On the maximum atomic spin moments of crystals that contain manganese

Calculations with PBE in CP2K were made for 19 crystals that contain manganese, and the maximum atomic spin moments obtained from them are listed below. The calculations started from structures that had already been relaxed with PBEsol. Unlike the other columns, the mean atomic mass was not calculated but taken from the chemical formula.

| crystal | structure | mean atomic mass (u) | max. spin moment of an atom (μB) |
|---|---|---|---|
| MnCdTeSe | R3m | 93.5 | 4.801 |
| TiMnAl2O6 | R3 | 25.3 | 4.717 |
| Mn3TeO6 | R3 | 38.8 | 4.717 |
| Sc2MnSO3 | P-6m2 | 32.1 | 4.602 |
| Mn3WO6 | R3 | 44.5 | 4.565 |
| MnSe | rock salt | 67.0 | 4.541 |
| MnCdTe2 | Pmmm | 105.6 | 4.513 |
| Na6MnO4 | P6_3mc | 23.4 | 4.477 |
| MnS | R-3m | 43.5 | 4.447 |
| MnPd | C2/m | 80.7 | 4.213 |
| MnPtSn | half-Heusler | 122.9 | 4.091 |
| SrMnTeO | Cmcm | 71.5 | 3.842 |
| Mn2ZnO4 | I4_1/amd | 34.2 | 3.827 |
| NaMnO2 | P-1 | 27.5 | 3.771 |
| BaYMnCuO5 | P4mm | 47.2 | 3.728 |
| MnCu2PtS4 | Fmm2 | 63.2 | 2.687 |
| MnFe3B2 | Fmm2 | 40.7 | 1.896 |
| HfMn6Ga6 | P6/mmm | 71.3 | 1.656 |
| MnAl5Co2NiPt | Pm | 56.1 | 1.409 |

The maximum atomic spin moment ranged from 1.409 μB for MnAl5Co2NiPt to 4.801 μB for MnCdTeSe. The values of the maximum atomic spin moment were scattered without a clear pattern when set against the mean atomic mass.